The table lists band gap and effective electron mass for 9 crystals that contain silicon, calculated with r2SCAN+D3(BJ) in GPAW. The column of mean atomic mass follows directly from each formula.

```
crystal     structure  mean atomic mass (u)  band gap (eV)  electron mass (mₑ)
Mg2Si    antifluorite                    26            0.4               0.247
SrGaSiH          P3m1                    47            0.7               0.285
SiH             P-3m1                    15            2.2               0.303
SiP2             Pbam                    30            1.3               0.315
SiGeS4         I4_1/a                    38            1.4               0.393
SiSnS4           P3m1                    46            1.2               0.451
Si3N4          P6_3/m                    20            5.0               0.497
K2SiF6          Fm-3m                    24            8.8               0.556
SiBr4          P2_1/c                    70            4.7               0.734
```

As effective electron mass rises, band gap mostly rises too. SiSnS4 and SiH break the pattern. The effective electron mass of SiSnS4 is larger (0.451 mₑ against 0.303 mₑ), but its band gap is smaller (1.2 eV against 2.2 eV). Of all entries, K2SiF6 has the largest band gap (8.8 eV) and Mg2Si the smallest (0.4 eV).